**Crystals of two elements: calculated elastic constant C11, formation energy and Debye temperature**

The following table gathers calculated values of the elastic constant C11, formation energy and Debye temperature for 11 crystals of two elements. All of them come from r2SCAN calculations carried out in the unnamed code.

| crystal | structure | C11 (GPa) | formation energy (eV/atom) | elastic Debye temperature (K) |
|---|---|---|---|---|
| SnO2 | I-42d | 33.8 | -1.4046 | 148 |
| ZnIn2 | fluorite | 71.9 | -0.0060 | 173 |
| CuSe | zinc blende | 85.7 | -0.1873 | 177 |
| Ag3Au | Cu3Au type | 138.2 | -0.0608 | 202 |
| CaPd5 | P6/mmm | 187.9 | -0.3810 | 314 |
| Al3Rh | Cu3Au type | 225.7 | -0.5465 | 464 |
| TaNb6 | I4/mmm | 256.6 | -0.0012 | 230 |
| V7Cu | I4/mmm | 260.4 | 0.0399 | 379 |
| FeCo | CsCl type | 307.1 | -0.2352 | 549 |
| NbMo3 | P4/mmm | 382.4 | -0.0878 | 437 |
| RuGe | CsCl type | 433.0 | -0.2156 | 375 |

The elastic constant C11 spans a range from 33.8 GPa for SnO2 to 433.0 GPa for RuGe. As a rule, crystals with a higher elastic constant C11 also tend to have a higher Debye temperature, though the tendency is not strict. A counterexample is provided by RuGe and Al3Rh. With an elastic constant C11 of 433.0 GPa, RuGe lies above Al3Rh at 225.7 GPa, but its Debye temperature, at 375 K, is lower than the 464 K found for Al3Rh.